### Calculated density of states near the Fermi level, distance to the site's neighbours and substitution energy of tantalum-doped crystals

Calculations with PBEsol, performed in the unnamed code, provide the density of states near the Fermi level, distance to the site's neighbours and substitution energy of the 8 tantalum-doped crystals shown below.

| crystal | crystal structure | defect | DOS within 0.4 eV of the Fermi level (states/eV per atom) | mean distance to neighbours (Å) | substitution energy (eV) |
|---|---|---|---|---|---|
| ZrNi2Si2 | I4/mmm | Ta-doped, cell of 25 atoms | 0.6 | 2.9412 | 1.66 |
| ZrPd7As2 | I4/mmm | Ta-doped, cell of 50 atoms | 0.4 | 2.7718 | 1.62 |
| Hf4Co7Ge6 | Im-3m | Ta-doped, cell of 34 atoms | 0.6 | 2.7315 | 1.29 |
| Hf2Ge | I4/mcm | Ta-doped, cell of 24 atoms | 0.4 | 3.1539 | 0.46 |
| TiNb2Mo3 | P4/mmm | Ta-doped, cell of 24 atoms | 1.0 | 2.7556 | -0.10 |
| Zr3NbC2N2 | R-3m | Ta-doped, cell of 32 atoms | 0.3 | 2.2374 | -0.18 |
| Hf5NbC6 | P-3m1 | Ta-doped, cell of 48 atoms | 0.2 | 2.2435 | -0.20 |
| TiAl2W3C2 | P3m1 | Ta-doped, cell of 32 atoms | 0.4 | 2.1408 | -1.09 |

In most cases, a crystal with a higher substitution energy than another also has the larger distance to the site's neighbours of the two. The tendency does not hold for Ta-doped ZrPd7As2 and Ta-doped Hf2Ge: Ta-doped ZrPd7As2 has the higher substitution energy of the two, 1.62 eV against 0.46 eV, but its distance to the site's neighbours, 2.7718 Å, is smaller than that of Ta-doped Hf2Ge, 3.1539 Å. Of the crystals listed, Ta-doped ZrNi2Si2 has the highest substitution energy, at 1.66 eV, and Ta-doped TiAl2W3C2 has the lowest, at -1.09 eV. A mean substitution energy of -0.49 eV is found for the 3 crystals that contain carbon, against 0.99 eV for all others in the table.